# Values of Fermi velocity and degree of spin polarisation near the Fermi level in a set of crystals of three elements

For 8 crystals of three elements, the Fermi velocity and degree of spin polarisation near the Fermi level were calculated with AM05 using SIESTA, and the results are collected below. The geometries come from a prior relaxation with PBEsol.

| crystal | structure | mean Fermi velocity (×10⁵ m/s) | degree of spin polarisation (%) |
|---|---|---|---|
| RbMnTe2 | I-4m2 | 3.892 | 100 |
| Co2NiCu | R3m | 3.222 | 59 |
| Mn2PI | R-3m | 2.349 | 33 |
| ZrMnNi2 | Amm2 | 2.540 | 8 |
| MnInNi2 | Heusler | 4.584 | 33 |
| CrAuTe2 | P-3m1 | 5.304 | 30 |
| Mn2PdPt | Pmmm | 5.283 | 30 |
| MnCo2Si | Heusler | 4.912 | 92 |

Knowing the degree of spin polarisation near the Fermi level of a crystal here says little about its Fermi velocity. The highest Fermi velocity in the table belongs to CrAuTe2 (5.304 ×10⁵ m/s), the lowest Fermi velocity to Mn2PI (2.349 ×10⁵ m/s).